Calculated defect formation energy, maximum shift of a host atom and outward shift of the neighbours of point defects in crystals that contain nitrogen

The table lists the defect formation energy, maximum shift of a host atom and outward shift of the neighbours of 12 point defects in crystals that contain nitrogen, calculated with PET-OMat-S in UPET.

| crystal | crystal structure | defect | defect formation energy (eV) | max. shift of a host atom (Å) | mean outward shift of neighbours (Å) |
|---|---|---|---|---|---|
| YSc3InN5 | Cm | Sc vacancy (site 1 of 3), cell of 29 atoms | 8.79 | 0.246 | 0.19 |
| AlGa4InN6 | P3m1 | Ga vacancy (site 4 of 4), cell of 35 atoms | 6.98 | 0.336 | 0.22 |
| Zr3CN2 | P-3m1 | Zr vacancy (next to 6 N), cell of 23 atoms | 3.65 | 0.116 | 0.12 |
| Hf4CN3 | R-3m | N vacancy (site 2 of 2), cell of 31 atoms | 3.62 | 0.035 | 0.03 |
| HfTi2N3 | P-3m1 | N vacancy (next to 3 Hf and 3 Ti), cell of 23 atoms | 3.17 | 0.068 | 0.04 |
| HfTi3CN3 | R3m | Ti vacancy (site 1 of 3), +4.5% biaxial strain in the (0001) plane, cell of 31 atoms | 3.14 | 0.108 | 0.10 |
| SiGe5N8 | I-4 | N vacancy (next to 3 Ge), cell of 27 atoms | 2.15 | 0.116 | -0.08 |
| GaInAsN | P3m1 | Ga-on-As antisite, cell of 36 atoms | 1.71 | 0.094 | 0.02 |
| TaNbN2 | P-3m1 | Ta vacancy, cell of 31 atoms | 0.99 | 0.071 | 0.04 |
| Na2BrN | P-6m2 | Na vacancy (next to 3 Br, 3 N and 3 Na), cell of 31 atoms | 0.20 | 0.233 | -0.02 |
| HfTiN | Cmmm | Ti-on-Hf antisite, cell of 24 atoms | 0.11 | 0.059 | -0.05 |
| TaNbVN3 | P3m1 | Ta-on-V antisite, cell of 24 atoms | -0.26 | 0.042 | 0.03 |

Outward shift of the neighbours and defect formation energy tend to rise together in this table. Compare the Ta-on-V antisite in TaNbVN3 with the N vacancy in SiGe5N8: outward shift of the neighbours 0.03 Å against -0.08 Å, defect formation energy -0.26 eV against 2.15 eV. The outward shift of the neighbours of the Ta-on-V antisite in TaNbVN3 is larger, yet its defect formation energy is lower.